Calculated density of states near the Fermi level and defect formation energy of point defects in crystals that contain silicon

The following table holds results for 12 point defects in crystals that contain silicon, namely their density of states near the Fermi level and defect formation energy. These were computed with PBEsol in Quantum ESPRESSO.

```
crystal   crystal structure                                                                      defect  DOS within 0.4 eV of the Fermi level (states/eV per atom)  defect formation energy (eV)
Ti2SiGe               P-6m2                                                Ti vacancy, cell of 35 atoms                                                       0.61                         2.988
Pd2Si                I4/mmm  Si interstitial, +1.5% biaxial strain in the (001) plane, cell of 25 atoms                                                       0.47                         1.008
NbSiC2                  R3m                                            O interstitial, cell of 29 atoms                                                       0.39                        -1.289
CoNiSi4                R-3m                          Ni-on-Si antisite (10-fold site), cell of 24 atoms                                                       0.35                         1.194
Pt2Si3             P6_3/mmc                                  Si vacancy (6-fold site), cell of 29 atoms                                                       0.31                         1.245
CoNi3Si8               Cmmm                  Si vacancy (next to 2 Co, 2 Ni and 6 Si), cell of 23 atoms                                                       0.27                         1.921
BaMg4Si3             P4/mmm                                            H interstitial, cell of 33 atoms                                                       0.20                         0.522
Si3C                   P3m1                                  Si vacancy (next to 3 C), cell of 35 atoms                                                       0.17                        -0.638
Si7Sn                  P3m1                                  Si vacancy (site 1 of 7), cell of 31 atoms                                                       0.17                         3.127
WSi4C5                  R3m                                            O interstitial, cell of 41 atoms                                                       0.16                        -0.809
WSi2                 I4/mmm                                            H interstitial, cell of 28 atoms                                                       0.15                         1.428
SiGe2Sn                 R3m                 Si-on-Ge antisite (next to 3 Si and 1 Sn), cell of 28 atoms                                                       0.08                         0.153
```

Knowing the defect formation energy of a crystal in this set says little about its density of states near the Fermi level.